## Calculated minimum direct gaps: crystals that contain potassium

The following 7 crystals that contain potassium are listed with their minimum direct gaps, as calculated in VASP with G0W0@PBEsol. The calculations use structures relaxed earlier with r2SCAN. Mean atomic mass: from the formula, not from the calculations.

| crystal | structure | mean atomic mass (u) | minimum direct gap (eV) |
|---|---|---|---|
| K3AsS4 | I-42m | 40.1 | 4.430 |
| K2SnCl6 | Fm-3m | 45.5 | 4.924 |
| KTaO3 | cubic perovskite | 53.6 | 4.063 |
| K3Sb | Fm-3m | 59.8 | 1.393 |
| KSnAs | P6_3mc | 77.6 | 0.525 |
| K3Bi | Fm-3m | 81.6 | 0.662 |
| K2PtBr6 | Fm-3m | 83.6 | 2.902 |

K2SnCl6 has the largest minimum direct gap in the table (4.924 eV), KSnAs the smallest (0.525 eV). In most cases, the higher the mean atomic mass, the smaller the minimum direct gap. The tendency does not hold for K2PtBr6 and KSnAs. Although the mean atomic mass of K2PtBr6 (83.6 u) is higher than that of KSnAs (77.6 u), its minimum direct gap (2.902 eV) is larger than that of KSnAs (0.525 eV).